**The shear modulus, elastic constant C11 and volume per atom of crystals that contain nickel**

Calculations with PET-OMat-S in UPET 0.3.1 give the shear modulus, elastic constant C11 and volume per atom of the 18 crystals that contain nickel collected in the table.

```
crystal         structure  shear modulus (GPa)  C11 (GPa)  volume per atom (Å³)
Ni2Ge3              P-3m1                   16        127                 15.00
NaFeNiAs2           I-4m2                   20        103                 17.50
Ni4HgGe             P-6m2                   20        214                 13.11
LiLa2NiSb4          P-4m2                   29        108                 25.00
LiMn2NiSb2            R3m                   30        115                 18.14
NiAgSn             I4/mmm                   36        137                 17.25
LaNiSb       half-Heusler                   38        179                 24.16
SrTiNi2As2            R3m                   42        159                 18.78
Al3Ni4Cu           P4/mmm                   44        195                 11.79
Fe4Co3Ni            Im-3m                   44        176                 11.47
Ni2Pt2Si3Ge          P4mm                   49        165                 13.80
Mn3CoNiPd            P4mm                   54        193                 13.05
Mn4CoNi2Pt           P4mm                   58        197                 12.86
Ni3PdSi2            P-3m1                   61        311                 11.85
ZrNiRuSi2           I-4m2                   80        252                 14.71
FeNi5Pt2           P4/mmm                   96        288                 12.19
Co2Ni2Ru             R-3m                  106        372                 11.61
Ni3PtRu4           P4/mmm                  113        370                 12.95
```

Looking down the column for volume per atom, we find the largest value for LiLa2NiSb4 (25.00 Å³) and the smallest for Fe4Co3Ni (11.47 Å³). There is a tendency for volume per atom and elastic constant C11 to run in opposite directions: a larger volume per atom generally comes with a lower elastic constant C11.

The tendency has exceptions. One is ZrNiRuSi2, which has a larger volume per atom than Fe4Co3Ni (14.71 Å³ against 11.47 Å³) but an elastic constant C11 of 252 GPa, higher than the 176 GPa of Fe4Co3Ni. Another counter-example is provided by LaNiSb and Ni2Ge3. Of the two, LaNiSb has the larger volume per atom (24.16 Å³ against 15.00 Å³), but its elastic constant C11 (179 GPa) is higher than that of Ni2Ge3 (127 GPa). Compare Mn3CoNiPd and Ni3PtRu4. Their volume per atom is almost equal, at 13.05 Å³ and 12.95 Å³, whereas the elastic constant C11 is 193 GPa for the one and 370 GPa for the other. If we separate the 3 crystals that contain antimony from the rest, we find a mean volume per atom of 22.43 Å³ for them and of 13.86 Å³ for the others. The calculations leave open whether each of these crystals can be made, and some of them have so far existed only on paper.